### Survey of shortest interatomic distance and volume per atom across crystals that contain gallium

Calculations with LDA in the unnamed plane-wave code give the shortest interatomic distance and volume per atom of 7 crystals that contain gallium. The table collects the results.

| crystal | structure | shortest distance (Å) | volume per atom (Å³) |
|---|---|---|---|
| GaSb | zinc blende | 2.62 | 27.66 |
| GaAs | zinc blende | 2.43 | 21.99 |
| GaCuSe2 | chalcopyrite | 2.35 | 20.79 |
| GaP | zinc blende | 2.33 | 19.59 |
| GaN | zinc blende | 1.93 | 11.06 |
| GaN | wurtzite | 1.93 | 11.05 |
| Ga2O3 | corundum | 1.91 | 9.41 |

- Among these crystals, the shortest interatomic distance of GaSb is largest, namely 2.62 Å. That of Ga2O3 is smallest, namely 1.91 Å.
- A trend is visible. Crystals with a larger shortest interatomic distance mostly show a larger volume per atom.
- We may divide the table into two groups. The 4 crystals that have the zinc-blende structure have a mean shortest interatomic distance of 2.33 Å. The others have one of 2.06 Å.
- Going down the group in the series GaN (zinc blende) 1.93 Å, GaP 2.33 Å, GaAs 2.43 Å, GaSb 2.62 Å, the shortest interatomic distance rises steadily.

LDA usually gives volumes slightly smaller than measured. Densities are therefore slightly too high.